## Table of volume per atom and shear modulus for crystals that contain oxygen

Below are 13 crystals that contain oxygen with their volume per atom and shear modulus, all computed with LDA using CP2K 2026.2.

```
crystal,structure,volume per atom (Å³),shear modulus (GPa)
MgO,rock salt,9.23,136.73
SiGeSn2O8,Immm,9.98,124.39
RbAsO3,cubic perovskite,11.50,121.27
ZrSnO4,P2_1/c,11.07,100.52
MgTi2GeO6,R3,10.61,53.04
MgO,wurtzite,11.72,46.97
ZnO,P4_2/mnm,12.04,34.09
SnO,rock salt,15.66,27.28
TiSiO4,F-43m,20.09,25.41
CdSnO2,I4mm,17.47,22.87
BiIO,P4/nmm,23.77,22.49
ZrSiO4,F-43m,22.87,19.64
CuO,zinc blende,10.84,18.58
```

- The shear modulus ranges from 18.58 GPa for CuO to 136.73 GPa for MgO (rock salt).
- Sorting by volume per atom roughly reverses the order by shear modulus, with lower shear moduli mostly among crystals of larger volume per atom.
- Not every pair fits. Although the volume per atom of SnO is larger than that of CuO (15.66 Å³, 10.84 Å³), its shear modulus, 27.28 GPa, is higher than the 18.58 GPa of CuO.
- For RbAsO3, the volume per atom is 11.50 Å³ and the shear modulus is 121.27 GPa. For MgO (wurtzite), they are 11.72 Å³ and 46.97 GPa. The volumes per atom nearly agree, while the shear moduli do not.